What follows is a table of maximum zone-centre phonon frequency without LO shift and shear modulus for 17 crystals that contain gallium, computed with PBEsol in the unnamed code.

| crystal | max. phonon at Γ, no LO shift (cm⁻¹) | shear modulus (GPa) |
|---|---|---|
| GaInO3 (P6_3/mmc) | 650.45 | 76 |
| AlGaIn2Sb3As (Cm) | 322.14 | 26 |
| Ga2InBi2P (P3m1) | 317.22 | 18 |
| GaRu3Ge2 (P6/mmm) | 289.66 | 50 |
| Al4GaAs5 (R3m) | 380.39 | 40 |
| Ga2AgAuO4 (P-6m2) | 686.41 | 53 |
| GaInAsP (Pmm2) | 319.23 | 36 |
| Y2GaInO6 (P-6m2) | 693.39 | 64 |
| GaP (zinc blende) | 356.84 | 53 |
| GaIn3Se4 (Cmmm) | 146.48 | 18 |
| Ga7As6P (R3) | 348.28 | 45 |
| Al2GaB3As6 (P3m1) | 637.71 | 57 |
| Al3Ga2InSb6 (P3m1) | 317.17 | 27 |
| Ba2GaSbO6 (P4/mmm) | 648.47 | 96 |
| Ga4AsP3 (Amm2) | 356.09 | 50 |
| GaIn3Sb2P2 (R3m) | 334.87 | 27 |
| Ga3AsP2 (Imm2) | 369.85 | 50 |

In general, a higher maximum zone-centre phonon frequency without LO shift comes with a higher shear modulus in this table. GaIn3Sb2P2 goes against this: its maximum zone-centre phonon frequency without LO shift is higher than that of GaRu3Ge2 (334.87 cm⁻¹ against 289.66 cm⁻¹), yet its shear modulus is lower, 27 GPa against 50 GPa.